For 14 crystals that contain tantalum, r2SCAN calculations in the unnamed plane-wave code yield the volume per atom, phonon-limited resistivity at 300 K, Debye temperature and electron–phonon coupling constant shown in the table.

| crystal | structure | volume per atom (Å³) | resistivity from phonons at 300 K (μΩ cm) | elastic Debye temperature (K) | electron–phonon coupling λ |
|---|---|---|---|---|---|
| TaRuWMo | F-43m | 15.664 | 46.27 | 385 | 1.02 |
| TaMoC2 | P-6m2 | 10.889 | 37.52 | 608 | 0.76 |
| TaNb2 | cubic Laves | 18.499 | 30.02 | 296 | 0.42 |
| ZrTaN2 | P-6m2 | 11.235 | 28.02 | 586 | 0.52 |
| TaAs2 | I4/mmm | 16.629 | 16.99 | 364 | 0.97 |
| Ba2ZrTaO6 | Fm-3m | 14.281 | 16.18 | 488 | 0.20 |
| Ta2MoCN2 | Amm2 | 11.336 | 15.57 | 580 | 0.19 |
| ZrTaAl2 | P4/mmm | 17.761 | 15.36 | 386 | 0.43 |
| TiTaC2 | P4/mmm | 10.654 | 15.27 | 723 | 0.53 |
| BaTaO3 | cubic perovskite | 13.702 | 10.05 | 461 | 0.23 |
| TaWMo2 | F-43m | 16.192 | 5.31 | 375 | 0.24 |
| TaMo2 | P-3m1 | 16.308 | 4.81 | 370 | 0.25 |
| TaW2 | I4/mmm | 16.486 | 4.31 | 340 | 0.17 |
| TaMo2 | I4/mmm | 16.318 | 4.14 | 396 | 0.19 |

In general, where the volume per atom is larger, the Debye temperature is lower. The trend fails for ZrTaAl2 against TaMo2 (P-3m1): ZrTaAl2 leads in volume per atom (17.761 Å³ against 16.308 Å³), but its Debye temperature is higher (386 K against 370 K). The Debye temperature ranges from 296 K for TaNb2 up to 723 K for TiTaC2.

Whether all of these crystals can be made lies outside what these calculations show, and some of them exist only on paper.